This table summarizes band gap, lattice parameter a and density of 11 crystals of space group R3m that contain tellurium, as computed at the r2SCAN+D4 level with the unnamed code. The mean atomic mass is not a calculated result but follows from the formula.

| crystal | band gap (eV) | a (Å) | mean atomic mass (u) | density (g/cm³) |
|---|---|---|---|---|
| MgTe | 3.198 | 4.56 | 76.0 | 3.772 |
| Mg2Zn3Te5 | 1.967 | 4.39 | 88.3 | 4.851 |
| ZnTe | 1.883 | 4.30 | 96.5 | 5.677 |
| Bi2TeSeS | 1.306 | 4.20 | 131.3 | 7.236 |
| CdTe | 1.239 | 4.61 | 120.0 | 5.723 |
| Sb2TeSeS | 0.854 | 4.07 | 96.4 | 5.704 |
| InTe | 0.779 | 4.33 | 121.2 | 5.540 |
| Bi2Te3 | 0.624 | 4.38 | 160.2 | 7.441 |
| In2TeSe | 0.605 | 4.18 | 109.1 | 5.497 |
| Bi3SbTe3Se3 | 0.549 | 4.25 | 136.8 | 7.198 |
| BiSbTe3 | 0.532 | 4.34 | 142.7 | 6.932 |

A higher density mostly goes with a higher mean atomic mass, though not in every case. Compared with BiSbTe3, Bi2TeSeS has a higher density (7.236 g/cm³ versus 6.932 g/cm³) and yet a lower mean atomic mass (131.3 u versus 142.7 u). More room per atom explains why BiSbTe3 is less dense than Bi2TeSeS although its atoms are heavier. Its volume per atom is 34.18 Å³, compared with 30.14 Å³, and density is mean atomic mass over volume per atom. The 4 crystals that contain bismuth have a mean density of 7.202 g/cm³, the others 5.252 g/cm³. Across the set, density spans 3.772 g/cm³ (MgTe) to 7.441 g/cm³ (Bi2Te3).